Calculated transverse speed of sound, Poisson's ratio and bulk modulus for crystals that contain molybdenum

Below are the transverse speed of sound, Poisson's ratio and bulk modulus for 10 crystals that contain molybdenum, calculated with SevenNet-0 as implemented in SevenNet 0.13.0.

```json
[
  {"crystal": "Ta5MoC6", "structure": "C2/m", "transverse speed of sound (km/s)": 2.857, "Poisson's ratio": 0.35, "bulk modulus (GPa)": 318},
  {"crystal": "Ta2Nb2WMoP6", "structure": "Amm2", "transverse speed of sound (km/s)": 2.772, "Poisson's ratio": 0.34, "bulk modulus (GPa)": 197},
  {"crystal": "HfNbMoC", "structure": "P-6m2", "transverse speed of sound (km/s)": 2.025, "Poisson's ratio": 0.38, "bulk modulus (GPa)": 164},
  {"crystal": "TiMoN2", "structure": "R-3m", "transverse speed of sound (km/s)": 3.525, "Poisson's ratio": 0.40, "bulk modulus (GPa)": 433},
  {"crystal": "HfTiMo2Si8", "structure": "P2", "transverse speed of sound (km/s)": 2.927, "Poisson's ratio": 0.36, "bulk modulus (GPa)": 176},
  {"crystal": "ZrHf3Mo2N6", "structure": "R3", "transverse speed of sound (km/s)": 2.934, "Poisson's ratio": 0.33, "bulk modulus (GPa)": 247},
  {"crystal": "Nb2V3Mo", "structure": "R-3m", "transverse speed of sound (km/s)": 2.224, "Poisson's ratio": 0.41, "bulk modulus (GPa)": 196},
  {"crystal": "HfMoCN", "structure": "I-4m2", "transverse speed of sound (km/s)": 2.855, "Poisson's ratio": 0.34, "bulk modulus (GPa)": 259},
  {"crystal": "MoO3", "structure": "P4/nmm", "transverse speed of sound (km/s)": 3.707, "Poisson's ratio": 0.23, "bulk modulus (GPa)": 85},
  {"crystal": "TiMoC", "structure": "P3m1", "transverse speed of sound (km/s)": 3.682, "Poisson's ratio": 0.30, "bulk modulus (GPa)": 202}
]
```

Comparing the Poisson's ratio with the bulk modulus row by row, no consistent pattern shows up. Splitting the table, the 3 crystals that contain nitrogen come to a mean bulk modulus of 313 GPa, and the others to 191 GPa. TiMoN2 has the highest bulk modulus in the table at 433 GPa, while MoO3 has the lowest at 85 GPa.